# A table of crystals of space group P4/mmm that contain oxygen and their band gaps

This table collects 12 crystals of space group P4/mmm that contain oxygen together with their band gaps. The values come from calculations with LDA, run in GPAW. The crystal structures themselves come from an earlier relaxation with PBEsol, a separate method. The mean atomic mass is worked out from the formula, not from the calculations.

| crystal | band gap (eV) | mean atomic mass (u) |
|---|---|---|
| Ba2TiTaO6 | 0.000 | 60 |
| TiTaPb2O6 | 0.000 | 74 |
| BaHf2PbO6 | 3.384 | 80 |
| Sr2ZrTiO6 | 1.790 | 41 |
| BaZr2PbO6 | 3.256 | 62 |
| MnFePb2O6 | 0.000 | 62 |
| Sr2SnPbO6 | 0.000 | 60 |
| BaTi2PbO6 | 1.841 | 54 |
| BaTiAl2O6 | 0.395 | 34 |
| CdHgO2 | 0.000 | 86 |
| Li4SO | 2.574 | 13 |
| Ti2SnPb3O9 | 1.692 | 65 |

Knowing the mean atomic mass of a crystal here does not tell you much about its band gap.